**Phosphorus-doped crystals: distance to the site's neighbours and substitution energy**

Using GPAW with PBE+D3(BJ), the distance to the site's neighbours and substitution energy of 9 phosphorus-doped crystals were calculated, and they are listed in the following table.

| crystal | crystal structure | defect | mean distance to neighbours (Å) | substitution energy (eV) |
|---|---|---|---|---|
| W2TeS3 | P3m1 | P-doped, cell of 24 atoms | 2.440 | 1.504 |
| W2Mo2SeS7 | P3m1 | P-doped, cell of 48 atoms | 2.419 | 1.799 |
| W4TeS7 | P3m1 | P-doped, cell of 36 atoms | 2.425 | 1.503 |
| In4TeSe2S | P3m1 | P-doped, cell of 32 atoms | 2.544 | 1.604 |
| WSeS | P-3m1 | P-doped, cell of 24 atoms | 2.416 | 1.721 |
| ZrTiTe2Se2 | Pm | P-doped, cell of 24 atoms | 2.447 | 1.193 |
| TiMoS4 | P-6m2 | P-doped, cell of 24 atoms | 2.429 | 1.711 |
| ZrSn3Se8 | P-3m1 | P-doped, cell of 36 atoms | 2.596 | 1.418 |
| WMoSe2S2 | P-6m2 | P-doped, cell of 24 atoms | 2.432 | 1.617 |

As a tendency, the substitution energy decreases as the distance to the site's neighbours increases, so crystals with a larger distance to the site's neighbours mostly show a lower substitution energy. An exception is P-doped In4TeSe2S, whose distance to the site's neighbours of 2.544 Å is larger than that of P-doped W4TeS7 (2.425 Å), while its substitution energy, 1.604 eV, is higher than that of P-doped W4TeS7, 1.503 eV. Although P-doped W2TeS3 and P-doped ZrTiTe2Se2 are close in distance to the site's neighbours (2.440 Å against 2.447 Å), their substitution energies are clearly apart: 1.504 eV for P-doped W2TeS3 and 1.193 eV for P-doped ZrTiTe2Se2.

The energies listed are for neutral defects, taking the pure elements as the source and sink of atoms.